## Calculated values of band gaps for crystals that contain gallium

Listed below are the band gaps of 12 crystals that contain gallium, as calculated with HSE06 in VASP. The calculations were carried out on structures that had already been relaxed with r2SCAN+rVV10. Unlike the other quantities, the mean atomic mass was not calculated but derived from the formula.

| crystal | structure | mean atomic mass (u) | band gap (eV) |
|---|---|---|---|
| GaB5N6 | P-62m | 17.3 | 4.755 |
| GaB2N3 | Amm2 | 22.2 | 4.480 |
| GaBN2 | Pmm2 | 27.1 | 3.683 |
| GaBN2 | Amm2 | 27.1 | 3.917 |
| GaBPN | Pmm2 | 31.4 | 0.761 |
| Ga5BN6 | P-62m | 37.0 | 3.090 |
| Ga2Ge2Se5 | P-3m1 | 75.5 | 0.000 |
| Ga2TeI2O | Pmm2 | 89.5 | 0.000 |
| GaIn7TeSe7 | P3m1 | 97.1 | 0.926 |
| ScGaGe2Te5 | P3m1 | 99.8 | 0.000 |
| Ga4GeTe7 | P-3m1 | 103.7 | 0.000 |
| GaGeTe3 | P-31m | 105.0 | 0.605 |

In most cases, the band gap is smaller where the mean atomic mass is higher. An exception to this tendency is provided by GaGeTe3 and Ga2Ge2Se5: GaGeTe3 has the higher mean atomic mass of the two (105.0 u against 75.5 u), yet its band gap (0.605 eV) is larger than that of Ga2Ge2Se5 (0.000 eV). A mean band gap of 3.448 eV is obtained for the 6 crystals that contain boron, and one of 0.255 eV for the rest.